### Calculated volume per atom and density for crystals of space group P6_3/mmc

For 13 crystals of space group P6_3/mmc, I calculated the volume per atom and density with LDA in GPAW, and the results are in the table below. The mean atomic mass in the table is not a calculated result. It follows directly from the formula.

```
crystal  volume per atom (Å³)  density (g/cm³)  mean atomic mass (u)
V2PC                    10.60            5.674                 36.22
ScAgO2                  13.03            5.888                 46.21
LiNbS2                  14.98            4.544                 40.99
VSe2                    18.49            6.253                 69.63
Li3Bi                   19.72            4.839                 57.45
TiO2                    23.65            1.869                 26.62
BaAuP                   24.45            8.269                121.76
BaAuAs                  26.04            8.698                136.41
SrAuSb                  26.40            8.521                135.45
InSe                    27.93            5.760                 96.90
BaAuSb                  29.23            8.637                152.02
InTe                    33.43            6.020                121.21
CsBa2                   67.46            3.344                135.86
```

Crystals with a larger volume per atom mostly have a higher mean atomic mass as well, though not in every case. Compare InTe with BaAuAs. The volume per atom of InTe is larger (33.43 Å³ against 26.04 Å³), and still its mean atomic mass of 121.21 u is lower than that of BaAuAs, which is 136.41 u. Another case is TiO2, which has a larger volume per atom than ScAgO2 (23.65 Å³ vs. 13.03 Å³) and still ends up with a lower mean atomic mass: 26.62 u, compared with 46.21 u for ScAgO2. With one element moving down its group, as in BaAuP 24.45 Å³, BaAuAs 26.04 Å³, BaAuSb 29.23 Å³, the volume per atom rises throughout. Averaged over the 4 crystals that contain barium, the volume per atom comes to 36.80 Å³. For the rest it is 20.91 Å³.